Calculated maximum gap near the Fermi level, maximum shift of a host atom and outward shift of the neighbours for point defects in crystals that contain silicon

The table below lists maximum gap near the Fermi level, maximum shift of a host atom and outward shift of the neighbours for 7 point defects in crystals that contain silicon. All values were calculated with PBE in GPAW.

| crystal | crystal structure | defect | max. gap near the Fermi level (eV) | max. shift of a host atom (Å) | mean outward shift of neighbours (Å) |
|---|---|---|---|---|---|
| Si2SnC3 | Cm | C-on-Si antisite (site 3 of 4), cell of 24 atoms | 0.54 | 0.368 | −0.10 |
| Si3Ge3N8 | R-3m | Si-on-Ge antisite (4-fold site), cell of 28 atoms | 2.45 | 0.085 | −0.07 |
| Si4GeC5 | I-4m2 | Si-on-Ge antisite, cell of 50 atoms | 1.41 | 0.075 | −0.08 |
| SiC | P6_3mc | C vacancy (site 1 of 3), cell of 47 atoms | 0.81 | 0.063 | 0.04 |
| SiGe | R-3m | Si-on-Ge antisite, cell of 52 atoms | 0.40 | 0.046 | −0.05 |
| SiGe3 | R-3m | Ge-on-Si antisite, cell of 32 atoms | 0.20 | 0.044 | 0.04 |
| VCoSi | half-Heusler | Co-on-V antisite, cell of 24 atoms | 0.23 | 0.015 | −0.02 |

The largest maximum gap near the Fermi level belongs to the Si-on-Ge antisite in Si3Ge3N8, with 2.45 eV. The smallest belongs to the Ge-on-Si antisite in SiGe3, with 0.20 eV. Crystals with a larger maximum shift of a host atom mostly have a larger maximum gap near the Fermi level as well. It is a tendency, not a strict rule. The C-on-Si antisite in Si2SnC3 is one case that doesn't fit. Its maximum shift of a host atom of 0.368 Å is larger than the 0.075 Å of the Si-on-Ge antisite in Si4GeC5. Its maximum gap near the Fermi level of 0.54 eV is smaller than the 1.41 eV of the Si-on-Ge antisite in Si4GeC5.